Computed with PET-OMat-S+D3(BJ) (UPET): volume per atom, Poisson's ratio and Debye temperature for 10 crystals that contain scandium.

| crystal | structure | volume per atom (Å³) | Poisson's ratio | elastic Debye temperature (K) |
|---|---|---|---|---|
| Sc6AlInN8 | Pm | 11.1 | 0.223 | 789 |
| Sc2AlN3 | R3 | 12.3 | 0.320 | 601 |
| Sc3AlIn2N6 | P2/m | 11.2 | 0.221 | 701 |
| ScAlIn2N4 | P2/m | 11.3 | 0.263 | 608 |
| YSc3InN5 | Cm | 12.2 | 0.229 | 669 |
| Sc2AlIn3N6 | P2/m | 11.5 | 0.250 | 601 |
| ScAl2GaIn2N6 | Cm | 12.9 | 0.302 | 526 |
| ScInCu2O4 | R-3m | 13.3 | 0.367 | 377 |
| YScInN3 | Cmcm | 12.8 | 0.235 | 593 |
| YScInN3 | Imm2 | 12.8 | 0.251 | 573 |

Crystals with a higher Debye temperature mostly have a smaller volume per atom. One exception is YSc3InN5. Its Debye temperature is higher than that of ScAlIn2N4 (669 K vs 608 K), but its volume per atom is larger (12.2 Å³ vs 11.3 Å³).